For 8 crystals that contain gallium, the table gives the elastic constant C44 and estimated Vickers hardness as we calculate them with PET-MAD-S 1.6, using UPET.

```json
[
  {"crystal": "Ga3InN4", "structure": "P-43m", "C44 (GPa)": 133.1, "estimated Vickers hardness (GPa)": 14},
  {"crystal": "Ga3As2P", "structure": "P3m1", "C44 (GPa)": 37.9, "estimated Vickers hardness (GPa)": 7},
  {"crystal": "Ga6SbAs5", "structure": "P31m", "C44 (GPa)": 32.1, "estimated Vickers hardness (GPa)": 6},
  {"crystal": "GaSb", "structure": "zinc blende", "C44 (GPa)": 37.1, "estimated Vickers hardness (GPa)": 4},
  {"crystal": "Al4GaSb5", "structure": "I-4", "C44 (GPa)": 35.1, "estimated Vickers hardness (GPa)": 4},
  {"crystal": "GaIn4Sb2P3", "structure": "R3m", "C44 (GPa)": 24.3, "estimated Vickers hardness (GPa)": 4},
  {"crystal": "Ga2In2Sb3P", "structure": "R3m", "C44 (GPa)": 23.2, "estimated Vickers hardness (GPa)": 4},
  {"crystal": "GaIn2Sb3", "structure": "I-4m2", "C44 (GPa)": 31.2, "estimated Vickers hardness (GPa)": 4}
]
```

The estimated Vickers hardness tends to rise with the elastic constant C44: where the elastic constant C44 is higher, the estimated Vickers hardness is mostly higher too. GaSb and Ga6SbAs5 go against this tendency: GaSb has the higher elastic constant C44 (37.1 GPa against 32.1 GPa), yet its estimated Vickers hardness is lower, 4 GPa against 6 GPa. Ga2In2Sb3P gives the lowest elastic constant C44 we find in this table, 23.2 GPa, while Ga3InN4 gives the highest elastic constant C44, 133.1 GPa.